# Worked example: net spin moment per atom and Fermi velocity of crystals that contain silver

The table below lists the net spin moment per atom and Fermi velocity of 12 crystals that contain silver, all calculated with LDA in SIESTA 5.4.2. The structures used here were relaxed beforehand with PBE.

```
crystal    structure  net moment per atom (μB)  mean Fermi velocity (×10⁵ m/s)
CoAg           P-3m1                     0.824                            4.39
Co2AgRh         P3m1                     0.955                            3.49
VAg3      Cu3Au type                     0.864                            3.31
Co2AgIr         P3m1                     0.881                            3.18
Co2AgRu         P3m1                     0.718                            3.05
CoCu2Ag         Cmmm                     0.372                            3.00
CoAg            R-3m                     0.846                            2.91
CoCu2Ag         C2/m                     0.380                            2.76
Ni2AgAu         C2/m                     0.195                            2.69
CoAgAu2         Pmm2                     0.437                            2.57
CoAgPdPt        Pmmm                     0.636                            2.29
CoAg2Sn      Heusler                     0.387                            1.93
```

Reading down the net spin moment per atom column, Co2AgRh has the largest value at 0.955 μB, and Ni2AgAu has the smallest at 0.195 μB. Comparing the columns, crystals with a larger net spin moment per atom mostly have a higher Fermi velocity as well. Compare CoAgPdPt and CoCu2Ag (Cmmm). CoAgPdPt has the larger net spin moment per atom, 0.636 μB against 0.372 μB. But its Fermi velocity, 2.29 ×10⁵ m/s, is lower than the 3.00 ×10⁵ m/s of CoCu2Ag (Cmmm).